# Volume per atom and Young's modulus of crystals of space group R3m

For 17 crystals of space group R3m, the volume per atom and Young's modulus below were calculated with rev-vdW-DF2 using VASP 6.6.1.

<table>
<tr><th>crystal</th><th>volume per atom (Å³)</th><th>Young's modulus (GPa)</th></tr>
<tr><td>WO2</td><td>11.568</td><td>158</td></tr>
<tr><td>InPO3</td><td>11.922</td><td>79</td></tr>
<tr><td>ReSeS</td><td>18.714</td><td>59</td></tr>
<tr><td>WSeS</td><td>19.195</td><td>94</td></tr>
<tr><td>AsP</td><td>19.288</td><td>107</td></tr>
<tr><td>GeSe</td><td>23.102</td><td>71</td></tr>
<tr><td>HfSeS</td><td>23.352</td><td>51</td></tr>
<tr><td>Al2SeS</td><td>23.370</td><td>49</td></tr>
<tr><td>ZnSnS2</td><td>24.869</td><td>38</td></tr>
<tr><td>AlSe</td><td>25.079</td><td>45</td></tr>
<tr><td>BiSbS3</td><td>25.175</td><td>57</td></tr>
<tr><td>WTe2</td><td>25.676</td><td>71</td></tr>
<tr><td>ZnSnSeS</td><td>26.100</td><td>31</td></tr>
<tr><td>HgSnS2</td><td>26.245</td><td>22</td></tr>
<tr><td>Al2TeSe</td><td>28.187</td><td>40</td></tr>
<tr><td>InSe</td><td>29.873</td><td>36</td></tr>
<tr><td>GaTe</td><td>30.668</td><td>39</td></tr>
</table>

Volume per atom and Young's modulus tend to run opposite ways: a larger volume per atom mostly means a lower Young's modulus. Against this, WTe2 has a larger volume per atom than Al2SeS (25.676 Å³ against 23.370 Å³) but a higher Young's modulus (71 GPa against 49 GPa). Mean Young's modulus: 108 GPa for the 3 crystals that contain tungsten, 52 GPa for the rest.